The following table contains calculated values of the change in volume per atom and distance to the site's neighbours for 6 selenium-doped crystals that contain iodine. The calculations were carried out in MACE with MACE-MPA-0.

<table>
<tr><th>crystal</th><th>crystal structure</th><th>defect</th><th>change in volume (%)</th><th>mean distance to neighbours (Å)</th></tr>
<tr><td>K4I3Cl</td><td>Pm-3m</td><td>Se-doped, cell of 32 atoms</td><td>3.3</td><td>3.3285</td></tr>
<tr><td>LiI</td><td>NiAs type</td><td>Se-doped, cell of 48 atoms</td><td>-0.7</td><td>2.5688</td></tr>
<tr><td>KIO4</td><td>I4_1/a</td><td>Se-doped, cell of 24 atoms</td><td>-0.9</td><td>1.6849</td></tr>
<tr><td>BaI2</td><td>P-62m</td><td>Se-doped, cell of 27 atoms</td><td>-0.5</td><td>3.1938</td></tr>
<tr><td>Sr2H3I</td><td>P-3m1</td><td>Se-doped, cell of 24 atoms</td><td>-1.4</td><td>3.7051</td></tr>
<tr><td>RbI</td><td>rock salt</td><td>Se-doped, cell of 32 atoms</td><td>-0.3</td><td>3.4097</td></tr>
</table>

Of the crystals listed, Se-doped K4I3Cl has the largest change in volume per atom, at 3.3 %, and Se-doped Sr2H3I the smallest, at -1.4 %. No clear relation between the change in volume per atom and the distance to the site's neighbours is seen in this table.